The 9 crystals of three elements in the table are listed with their density, mean nearest-neighbour distance and minimum direct gap. These were obtained from calculations with PBE in Quantum ESPRESSO. The mean atomic mass requires no calculation beyond the formula. PBE usually gives volumes slightly larger than measured ones, and so densities slightly too low.

```
crystal  structure  density (g/cm³)  mean nearest-neighbour distance (Å)  mean atomic mass (u)  minimum direct gap (eV)
TiSiO4        Pmma              1.9                               1.6870                  23.3                    3.370
GaCuO2      Pna2_1              5.6                               1.8975                  41.3                    0.179
Si4SnC5      I-4m2              4.2                               1.9337                  29.1                    1.239
HfTi3O8       C222              5.1                               1.9536                  37.5                    2.275
Na2TiF6      P-3m1              2.9                               2.0033                  23.1                    4.859
LuNbO4       P-4m2              8.2                               2.0579                  55.3                    2.127
BaZrO3        I4/m              5.1                               2.1022                  55.3                    3.426
MgHgSe2       P3m1              5.5                               2.6361                  95.7                    0.229
MgZnSe2       R-3m              5.1                               2.7043                  61.9                    0.629
```

The mean nearest-neighbour distance ranges from 1.6870 Å for TiSiO4 to 2.7043 Å for MgZnSe2. Crystals with a larger mean nearest-neighbour distance mostly have a higher mean atomic mass as well. Na2TiF6 and GaCuO2 run against this tendency. Na2TiF6 has the larger mean nearest-neighbour distance, 2.0033 Å against 1.8975 Å, but its mean atomic mass, 23.1 u, is lower than the 41.3 u of GaCuO2.